## Calculated formation energies of crystals that contain germanium

Using PBEsol as implemented in VASP, we obtain the formation energies of 14 crystals that contain germanium, shown in the table. The mean atomic mass follows from the formula alone and is not a result of the calculations.

```
crystal	mean atomic mass (u)	formation energy (eV/atom)
Si4Ge7Pb3 (Cm)	89	0.187
Ge2TeSe (P3m1)	88	-0.158
NiRh2Ge3 (P-3m1)	80	-0.283
Ge5Sn (P3m1)	80	0.038
Si2GePb2C3 (Fmm2)	72	0.752
Fe3Rh3SiGe2 (P-6)	72	-0.301
VGaGe (Fdd2)	64	-0.251
TaSi4Ge4C (Cm)	60	0.320
Ni6Ru2Si3Ge (P3m1)	59	-0.454
Ge7SnC4 (P3m1)	56	0.610
LiFe6SiGe3 (R3m)	53	-0.280
SiGe (Cm)	50	0.010
Si3Ge (Cm)	39	0.009
Si4GeC3 (Cm)	28	0.179
```

The formation energy and the mean atomic mass show no clear relation in this table.